**A survey of gap between filled and empty levels, maximum shift of a host atom and outward shift of the neighbours in point defects in crystals that contain gallium**

The 9 point defects in crystals that contain gallium in the table below are compared by their gap between filled and empty levels, maximum shift of a host atom and outward shift of the neighbours. Every entry is a calculated value, obtained with HSE06 as implemented in the unnamed plane-wave code.

| crystal | crystal structure | defect | gap between filled and empty levels (eV) | max. shift of a host atom (Å) | mean outward shift of neighbours (Å) |
|---|---|---|---|---|---|
| Ga4CdO7 | C2/c | Ga vacancy (site 2 of 2), cell of 23 atoms | 2.5 | 0.54 | 0.2 |
| Ga2Se3 | I4_1md | Se-on-Ga antisite, cell of 40 atoms | 1.3 | 0.44 | 0.2 |
| GaAlAs2 | I-42d | Ga-on-Al antisite, cell of 40 atoms | 2.0 | 0.00 | 0.0 |
| ScZn3GaO6 | R3m | O vacancy (site 3 of 6), cell of 32 atoms | 1.8 | 0.24 | -0.1 |
| Ga2Se2S | Imm2 | Se vacancy, cell of 44 atoms | 2.4 | 0.72 | -0.1 |
| AlGa3In3Sb7 | R3m | Ga-on-Sb antisite (site 6 of 7), cell of 42 atoms | 0.0 | 0.19 | -0.1 |
| MgGaInTe4 | I-4 | Ga-on-In antisite, cell of 35 atoms | 2.2 | 0.16 | -0.2 |
| AlGa6P4N3 | R3m | P vacancy (site 1 of 4), cell of 41 atoms | 0.0 | 0.31 | -0.2 |
| Ga2SeS2 | I4_1md | Ga vacancy, cell of 39 atoms | 1.7 | 1.09 | -0.4 |

The maximum shift of a host atom ranges from 0.00 Å for the Ga-on-Al antisite in GaAlAs2 to 1.09 Å for the Ga vacancy in Ga2SeS2. No consistent connection between gap between filled and empty levels and maximum shift of a host atom can be read from these values. Averaged over the 3 crystals that contain selenium, the maximum shift of a host atom is 0.75 Å. For the remainder, the average is 0.24 Å.